Density of states near the Fermi level, change in volume per atom and distance to the site's neighbours of point defects in crystals that contain gold

Here are the density of states near the Fermi level, change in volume per atom and distance to the site's neighbours I got for 13 point defects in crystals that contain gold. All values were calculated in VASP with PBEsol.

\begin{tabular}{lrrrrr}
\hline
crystal & crystal structure & defect & DOS within 0.4 eV of the Fermi level (states/eV per atom) & change in volume (\%) & mean distance to neighbours (Å) \\
\hline
AuSn & NiAs type & 12.5\% Pd & 0.39 & -3.2 & 2.773 \\
Au & fcc & 6.25\% Co & 0.49 & -1.9 & 2.826 \\
Na4MgAu & I422 & Li-doped, cell of 24 atoms & 0.39 & -1.2 & 2.700 \\
InAuTe2 & R3m & 14.3\% Si & 0.24 & -1.2 & 2.761 \\
AuSn4 & Ccce & 16.7\% Pt & 0.37 & -0.7 & 2.797 \\
AgAuPt2 & P2/m & 12.5\% Ga & 0.52 & -0.5 & 2.776 \\
ZnAuP3 & C2/m & 25\% Al & 0.27 & -0.2 & 2.634 \\
CuAu & P4/mmm & 6.25\% Ag & 0.28 & -0.2 & 2.727 \\
Li2GaAu & F-43m & Zn-doped, cell of 32 atoms & 0.30 & 0.0 & 2.659 \\
Ti3Au & Pm-3n & 12.5\% Ag & 1.10 & 0.2 & 2.831 \\
In2Au2BiSb & P-4m2 & 25\% Sn & 0.42 & 0.7 & 2.845 \\
InAu5Sn6 & C2/m & 8.33\% Pb & 0.40 & 0.8 & 2.962 \\
AuSb2 & Pa-3 & 12.5\% Bi & 0.42 & 1.4 & 2.873 \\
\hline
\end{tabular}

InAu5Sn6 with 8.33% Pb had the largest distance to the site's neighbours in the table (2.962 Å), and ZnAuP3 with 25% Al had the smallest distance to the site's neighbours (2.634 Å). There was a general tendency for a higher density of states near the Fermi level to go with a larger distance to the site's neighbours. One exception was AgAuPt2 with 12.5% Ga: its density of states near the Fermi level was higher than that of InAu5Sn6 with 8.33% Pb (0.52 states/eV per atom against 0.40 states/eV per atom), yet its distance to the site's neighbours was smaller (2.776 Å against 2.962 Å). I split the table into the 3 crystals that contain indium and the remainder. The mean distance to the site's neighbours was 2.856 Å for the first group and 2.760 Å for the second.